9 films that contain zinc listed. Their surface energy and work function were calculated with PBE, run in VASP.

| crystal | crystal structure | film | surface energy (J/m²) | work function (eV) |
|---|---|---|---|---|
| ZrNbZn2(010) | Amm2 | 7.9 Å | 1.6 | 3.5 |
| ZnSiP2(11-20) | P3m1 | 5.7 Å | 0.5 | 5.4 |
| Zr2Zn(101) | I4/mmm | 15.8 Å | 1.7 | 3.4 |
| ZnIr2B2(101) | I4/mmm | 5.8 Å | 2.0 | 4.6 |
| Ti2ZnPd(110) | P4mm | 4.5 Å | 1.5 | 4.2 |
| Zn3Ge(100) | I4/mmm | 8.1 Å | 0.5 | 4.2 |
| Li2MgZnAg4(10-10) | R-3m | 6.6 Å | 0.8 | 3.6 |
| ZnO(110) | rock salt | 13.8 Å | 1.4 | 5.2 |
| LaZnNi(10-10) | P-62m | 6.3 Å | 1.1 | 2.7 |

No clear link between surface energy and work function in this table. Work function runs from 2.7 eV for LaZnNi(10-10) up to 5.4 eV for ZnSiP2(11-20).